Calculations with vdW-DF in SIESTA supplied the minimum direct gap, mean nearest-neighbour distance and density for the 10 crystals of two elements listed here. Unlike the other columns, the mean atomic mass was not calculated but derived from each formula.

```
crystal            mean atomic mass (u)  minimum direct gap (eV)  mean nearest-neighbour distance (Å)  density (g/cm³)
Mg2C3 (Pnnm)                         17                      2.6                               1.7086            2.123
Al2O3 (C2/m)                         20                      4.9                               1.8143            3.436
TiO2 (I4_1/amd)                      27                      2.4                               1.9639            3.685
TiO2 (Pbcn)                          27                      2.6                               1.8860            4.089
ZnO (zinc blende)                    41                      1.0                               2.0293            5.252
AsCl3 (R-3)                          45                      3.3                               2.3075            2.259
MgSe (rock salt)                     52                      2.4                               2.8056            3.883
HfO2 (Pca2_1)                        70                      4.5                               2.0765            9.983
HgS (P3_221)                        116                      0.7                               2.5021            7.982
HgBr2 (R-3m)                        120                      2.0                               2.8741            6.386
```

The largest mean nearest-neighbour distance in the table belongs to HgBr2 (2.8741 Å), the smallest to Mg2C3 (1.7086 Å). A higher mean atomic mass usually goes along with a larger mean nearest-neighbour distance, although the pattern is not strict. The tendency does not hold everywhere. For HfO2, the mean atomic mass is 70 u, above the 45 u of AsCl3, but the mean nearest-neighbour distance of HfO2, 2.0765 Å, is smaller than that of AsCl3, 2.3075 Å.